Crystals of three elements: volume per atom and density

The numbers below are calculated, not measured. They give volume per atom and density for 11 crystals of three elements, from MACE-MPA-0 runs in MACE. I didn't calculate the mean atomic mass. It's taken from the formula of each crystal.

```
crystal   structure  volume per atom (Å³)  density (g/cm³)  mean atomic mass (u)
Ti3VS8         Immm                  19.0              3.3                 37.59
ScTiO3          R3m                  12.6              3.7                 28.16
Sc3AlN4      I4/mmm                  10.8              4.2                 27.23
Mg3Zn5O8         Cm                  12.9              4.2                 32.99
LaY3O6          R-3                  15.6              5.3                 50.16
Mn2AlAs3      P-6m2                  17.3              5.8                 60.27
LaTiGe       P4/nmm                  23.0              6.3                 86.47
Cd3TeS2       P-3m1                  23.4              6.3                 88.16
Ce2ZrO6        Immm                  12.8              6.7                 51.94
InPb4Te5     I4/mmm                  34.7              7.6                158.16
FeNiRu2        C2/m                  12.8             10.3                 79.17
```

Crystals with a higher density mostly have a higher mean atomic mass as well. It's a tendency, not a rule. Ti3VS8 and Sc3AlN4 are a counterexample. With 4.2 g/cm³ against 3.3 g/cm³, Sc3AlN4 has the higher density. But its mean atomic mass is lower: 27.23 u, against 37.59 u for Ti3VS8. Each atom in Ti3VS8 takes up 19.0 Å³, in Sc3AlN4 only 10.8 Å³. So Ti3VS8 is less dense, although its atoms are heavier. Likewise for FeNiRu2 and Cd3TeS2. For FeNiRu2 the density is 10.3 g/cm³, for Cd3TeS2 it is 6.3 g/cm³. So FeNiRu2 has the higher density. But the mean atomic mass of FeNiRu2 (79.17 u) is lower than that of Cd3TeS2 (88.16 u). Why is Cd3TeS2 less dense than FeNiRu2 with heavier atoms? Its atoms take up more room, 23.4 Å³ against 12.8 Å³.